For 10 single layers, we collect here the minimum direct gap and ionisation energy as calculated with HSE03 using VASP 6.6.1. We used crystal structures relaxed earlier with rev-vdW-DF2.

| crystal | minimum direct gap (eV) | ionisation energy (eV) |
|---|---|---|
| BN | 5.841 | 6.490 |
| ZrSn2Se6 | 1.326 | 6.320 |
| Sc2Ge2S5 | 1.355 | 6.222 |
| GeS | 2.260 | 5.284 |
| BAs | 1.072 | 5.133 |
| GeSe | 1.442 | 4.709 |
| Sn2SeS | 1.484 | 4.616 |
| Pb2TeSe | 1.241 | 4.591 |
| Ge2TeSe | 0.894 | 4.389 |
| Sn2TeSe | 0.636 | 4.127 |

Broadly, crystals with a larger minimum direct gap also tend to have a higher ionisation energy. Sn2SeS does not fit this tendency: its minimum direct gap is larger than that of ZrSn2Se6 (1.484 eV against 1.326 eV), yet its ionisation energy is lower (4.616 eV against 6.320 eV). The 6 crystals that contain selenium have a mean minimum direct gap of 1.171 eV, compared with 2.632 eV for the rest. At one end of the range sits BN, with a minimum direct gap of 5.841 eV. At the other end is Sn2TeSe, with 0.636 eV.